For 11 crystals with the zinc-blende structure, the lattice parameter a and band gap were calculated with r2SCAN using VASP 6.6.1, and the values are given below. The mean atomic mass is included for reference and follows from the formula rather than from the calculations.

```
crystal,a (Å),mean atomic mass (u),band gap (eV)
HgTe,6.58,164,0.00
PbO,5.60,112,0.65
SbP,6.30,76,0.00
SiSe,6.12,54,0.00
BeSe,5.17,44,3.12
AlNi,5.31,43,0.00
TiSi,5.80,38,0.34
AlP,5.47,29,1.93
MgS,5.65,28,4.16
CaO,5.23,28,3.71
NaF,5.07,21,6.27
```

Of all entries, HgTe has the largest lattice parameter a, at 6.58 Å, while NaF has the smallest, at 5.07 Å. Crystals with a larger lattice parameter a tend to have a smaller band gap. Against the trend, a larger lattice parameter a is found for MgS than for AlNi (5.65 Å and 5.31 Å), whereas the band gap of MgS is larger: 4.16 eV, compared with 0.00 eV. Although PbO and MgS have almost equal lattice parameters a (5.60 Å and 5.65 Å), their band gaps are clearly different, at 0.65 eV and 4.16 eV.